Crystals of four elements: minimum direct gaps

The table gives calculated minimum direct gaps for 8 crystals of four elements. The calculations were done in VASP at the PW91 level. The structures we used were relaxed beforehand with a different method, PBE. Only the mean atomic mass is not a calculated result here. It follows from the formula alone.

```
crystal     structure  mean atomic mass (u)  minimum direct gap (eV)
BaHfNCl           R3m                 91.32                      0.2
SnPb2SeS2        P3m1                112.70                      0.2
Li2PbSb2O7     I4/mmm                 48.05                      0.9
CsScSO           Pmm2                 56.48                      1.4
Zn2GeSnO6          R3                 41.81                      1.8
YAl2InO6          R32                 35.37                      2.2
Ba2ZrTiO6      P4/mmm                 50.97                      2.3
Zr2HfSiO8        Amm2                 43.08                      3.6
```

Crystals with a higher mean atomic mass mostly have a smaller minimum direct gap. Ba2ZrTiO6 and Zn2GeSnO6 depart from this pattern. The mean atomic mass is higher for Ba2ZrTiO6 (50.97 u) than for Zn2GeSnO6 (41.81 u), yet the minimum direct gap of Ba2ZrTiO6, at 2.3 eV, is larger than the 1.8 eV found for Zn2GeSnO6. Zr2HfSiO8 and YAl2InO6 also break the pattern: Zr2HfSiO8 has the higher mean atomic mass (43.08 u against 35.37 u), yet its minimum direct gap of 3.6 eV is larger than the 2.2 eV of YAl2InO6.